The table covers 6 films with (110) faces. Its columns give the net spin moment per atom and density of states near the Fermi level, as calculated with revPBE in GPAW 26.7.0. All structures were first relaxed with PBEsol. The values were then calculated on these structures.

```
crystal         crystal structure                     film  net moment per atom (μB)  DOS within 0.2 eV of the Fermi level (states/eV per atom)
MnRh(110)                       –   8 Å, Mn at the surface                     2.011                                                       1.02
MnFeRh2(110)                    –   8 Å, Fe at the surface                     1.963                                                       1.03
MnRh2Re(110)                    –   8 Å, Re at the surface                     0.722                                                       1.19
CoPt(110)                  P4/mmm                    9.4 Å                     1.169                                                       1.34
Mn2Fe3Rh5(110)                  –  10 Å, Mn at the surface                     2.177                                                       0.94
FeRh(110)                       –  10 Å, Fe at the surface                     2.110                                                       0.85
```

The table shows a tendency. The larger the net spin moment per atom, the lower the density of states near the Fermi level, in most cases. Compare CoPt(110) and MnRh2Re(110). The net spin moment per atom is 1.169 μB for CoPt(110) and 0.722 μB for MnRh2Re(110). The density of states near the Fermi level is 1.34 states/eV per atom for CoPt(110) and 1.19 states/eV per atom for MnRh2Re(110). So CoPt(110) has the larger net spin moment per atom but the higher density of states near the Fermi level.